Calculation record: band gaps of crystals that contain oxygen

Listed below are 14 crystals that contain oxygen with their band gaps, calculated in FLEUR at the LDA (VWN) level. The crystal structures were relaxed beforehand with PBEsol. The mean atomic mass follows from the chemical formula and is not a result of the calculations. Measured band gaps are usually larger than those from LDA (VWN).

| crystal | band gap (eV) | mean atomic mass (u) |
|---|---|---|
| HfTiPb2O6 (P4/mmm) | 1.61 | 73.68 |
| CuRhO2 (R-3m) | 0.66 | 49.61 |
| NaWO2 (R-3m) | 0.00 | 59.71 |
| MgZnO2 (P3m1) | 1.75 | 30.42 |
| CaWPb2O6 (Fm-3m) | 2.31 | 73.43 |
| NbO2 (rutile) | 0.00 | 41.63 |
| LiCuO2 (P3m1) | 0.00 | 25.62 |
| HfO2 (P4_2/nmc) | 4.47 | 70.16 |
| BaPbO3 (R3m) | 0.00 | 78.51 |
| BaHfAl2O6 (P4/mmm) | 2.04 | 46.58 |
| LiCuO2 (C2/m) | 0.28 | 25.62 |
| BiO2 (P4_2/mnm) | 0.00 | 80.33 |
| TaInO4 (P2/c) | 3.55 | 59.96 |
| Ba2NbRuO6 (P4/mmm) | 0.00 | 56.46 |

The table shows no clear relation between the band gap and the mean atomic mass. A mean band gap of 2.71 eV is found for the 3 crystals that contain hafnium, compared with 0.78 eV for the rest.